Computed lattice parameter b and maximum atomic spin moment in crystals of space group P2/m that contain sulfur

The values in this table were calculated, not taken from elsewhere: lattice parameter b and maximum atomic spin moment for 13 crystals of space group P2/m that contain sulfur, from PBE+D3(BJ) runs in VASP 6.6.1.

| crystal | b (Å) | max. spin moment of an atom (μB) |
|---|---|---|
| VAlSe2S2 | 3.287 | 0.417 |
| VGaSe2S2 | 3.281 | 0.466 |
| TiVSe2S2 | 3.310 | 0.515 |
| VSn3Se2S6 | 3.581 | 0.847 |
| VSnSe2S2 | 3.483 | 0.958 |
| HfVS4 | 3.406 | 1.046 |
| ZrHfV2S8 | 3.412 | 1.048 |
| VPtS4 | 3.404 | 1.140 |
| Pt3ReSe2S6 | 3.572 | 1.244 |
| VPt3S8 | 3.503 | 1.247 |
| VPtSe2S2 | 3.458 | 1.255 |
| NbVSn2S8 | 3.509 | 1.419 |
| LaVS4 | 3.702 | 1.651 |

The smallest lattice parameter b belonged to VGaSe2S2 (3.281 Å) and the largest lattice parameter b to LaVS4 (3.702 Å). Crystals with a larger lattice parameter b mostly had a larger maximum atomic spin moment as well. This did not hold for VSn3Se2S6 compared with VPtSe2S2. With a larger lattice parameter b of 3.581 Å against 3.458 Å, VSn3Se2S6 still had a smaller maximum atomic spin moment, 0.847 μB against 1.255 μB.